This table gives calculated change in volume per atom and maximum gap near the Fermi level for 11 barium-doped crystals. The calculations used PBEsol and were run in VASP.

```
crystal     crystal structure                      defect  change in volume (%)  max. gap near the Fermi level (eV)
YSc3InN5                 I4mm  Ba-doped, cell of 50 atoms                   2.6                               0.318
YScIn2N4                  R3m  Ba-doped, cell of 32 atoms                   2.7                               0.808
Rb2Pt3S4                 Fmmm  Ba-doped, cell of 36 atoms                  −1.3                               1.197
SrTiO3                 I4/mcm  Ba-doped, cell of 40 atoms                   0.9                               1.848
CsKH2                    R-3m  Ba-doped, cell of 28 atoms                  −1.5                               2.089
CsRb3H4                 Pm-3m  Ba-doped, cell of 32 atoms                  −2.2                               2.190
Sr3Sc2O6               I4/mmm  Ba-doped, cell of 33 atoms                   1.6                               2.375
NaLaScNbO6               C2/m  Ba-doped, cell of 40 atoms                   1.1                               3.067
MgO2                     Pa-3  Ba-doped, cell of 48 atoms                   4.7                               3.280
K2ZrO3                   Pnma  Ba-doped, cell of 24 atoms                   1.6                               3.524
K2MoO4                   C2/m  Ba-doped, cell of 28 atoms                   0.2                               3.709
```

No clear relation between the maximum gap near the Fermi level and the change in volume per atom is apparent in this table. A mean maximum gap near the Fermi level of 2.967 eV is found for the 6 crystals that contain oxygen, against 1.320 eV for all others in the table.